Point defects in crystals that contain selenium: calculated defect formation energy, outward shift of the neighbours and maximum shift of a host atom

Here we look at 8 point defects in crystals that contain selenium. Their defect formation energy, outward shift of the neighbours and maximum shift of a host atom, given in the table, come from calculations with PET-OMat-S carried out in UPET.

```
crystal,crystal structure,defect,defect formation energy (eV),mean outward shift of neighbours (Å),max. shift of a host atom (Å)
ZrHfSe4,–,"Hf-on-Zr antisite, sheet, cell of 24 atoms",0.02,-0.02,0.02
Cd3Hg3Se5S,P3m1,"S-on-Se antisite (site 1 of 5), cell of 36 atoms",0.10,-0.09,0.11
Zn3Te2Se,P3m1,"Te-on-Se antisite (site 2 of 2), cell of 36 atoms",0.36,0.13,0.15
HgCdSe2,P3m1,"Hg-on-Cd antisite, cell of 36 atoms",0.87,0.02,0.02
NiCuSe2,P3m1,"Se-on-Cu antisite (site 1 of 3), cell of 36 atoms",0.93,0.14,0.42
Ga4FeAgSe8,C2,"Se vacancy (site 2 of 4), cell of 27 atoms",1.86,0.61,0.71
Cr4Se3S3,R3,"Cr vacancy (site 3 of 4), cell of 29 atoms",2.34,0.07,0.26
Cd2SeS,P3m1,"Cd vacancy (site 3 of 6), cell of 35 atoms",3.09,-0.15,0.17
```

Broadly speaking, the crystals with a higher defect formation energy are also those with a larger maximum shift of a host atom, though the link is a tendency rather than a rule. The Cd vacancy in Cd2SeS and the Se-on-Cu antisite in NiCuSe2 go against this tendency. The Cd vacancy in Cd2SeS has the higher defect formation energy (3.09 eV against 0.93 eV), yet its maximum shift of a host atom is smaller: 0.17 Å against 0.42 Å. Taking the 3 crystals that contain sulfur as one group, we find a mean defect formation energy of 1.84 eV, and for all other crystals 0.81 eV. All defects considered here are neutral, and their energies are given for atoms exchanged with the pure elements.